This table gives computed electron affinity, surface energy, minimum direct gap and ionisation energy for 9 films with (11-20) faces. The calculations used PBE as implemented in Quantum ESPRESSO 7.5.

| crystal | crystal structure | film | electron affinity (eV) | surface energy (J/m²) | minimum direct gap (eV) | ionisation energy (eV) |
|---|---|---|---|---|---|---|
| AlAgO2(11-20) | R-3m | 5.8 Å | 3.9 | 1.006 | 1.5 | 5.35 |
| ZnO(11-20) | wurtzite | 9.9 Å | 4.8 | 0.881 | 1.3 | 6.11 |
| ScCuS2(11-20) | P3m1 | 9.4 Å | 3.9 | 0.600 | 1.2 | 4.92 |
| AlAs(11-20) | wurtzite | 4.0 Å | 3.7 | 0.560 | 2.1 | 5.71 |
| HgAs2O6(11-20) | P-31m | 9.9 Å | 5.4 | 0.355 | 1.7 | 7.07 |
| LiHF2(11-20) | R-3m | 4.6 Å | 1.4 | 0.277 | 7.1 | 8.49 |
| ZnTe(11-20) | wurtzite | 6.5 Å | 3.4 | 0.217 | 2.2 | 5.47 |
| LiCl(11-20) | wurtzite | 5.9 Å | 1.7 | 0.208 | 5.8 | 7.43 |
| ZnCdSe2(11-20) | P3m1 | 10.5 Å | 4.2 | 0.203 | 1.5 | 5.72 |

The minimum direct gap spans from 1.2 eV for ScCuS2(11-20) to 7.1 eV for LiHF2(11-20). In most cases, the crystals with a larger electron affinity have a smaller minimum direct gap. HgAs2O6(11-20) and ScCuS2(11-20) run against this trend. HgAs2O6(11-20) has the larger electron affinity (5.4 eV against 3.9 eV). Yet its minimum direct gap is larger (1.7 eV against 1.2 eV).